This entry collects ionisation energy, minimum direct gap and electron affinity of 6 films that contain scandium. We calculated everything with vdW-DF-C09, using SIESTA. All geometries had been relaxed with PBE before this step.

| crystal | crystal structure | film | ionisation energy (eV) | minimum direct gap (eV) | electron affinity (eV) |
|---|---|---|---|---|---|
| ScInO3(100) | C2/m | 17.5 Å | 6.1 | 2.015 | 4.16 |
| ScGaN2(11-20) | P3m1 | 8.5 Å | 4.3 | 1.793 | 2.50 |
| YScInN3(010) | – | 7 Å, Y at the surface | 3.9 | 1.327 | 2.70 |
| Sc3Al2N5(100) | C2/m | 13.9 Å | 4.5 | 1.175 | 3.62 |
| YSc3In3Bi2N9(010) | – | 7 Å, Bi at the surface | 3.7 | 0.577 | 3.10 |
| ScInN2(10-10) | R-3m | 3.8 Å | 4.5 | 0.482 | 4.00 |

ScInO3(100) comes out with the highest ionisation energy, 6.1 eV. The lowest ionisation energy belongs to YSc3In3Bi2N9(010), at 3.7 eV. In most cases the crystal with the larger electron affinity also has the higher ionisation energy. YSc3In3Bi2N9(010) and ScGaN2(11-20) don't fit this. The electron affinity of YSc3In3Bi2N9(010) is larger (3.10 eV vs. 2.50 eV), but its ionisation energy of 3.7 eV is lower than the 4.3 eV of ScGaN2(11-20).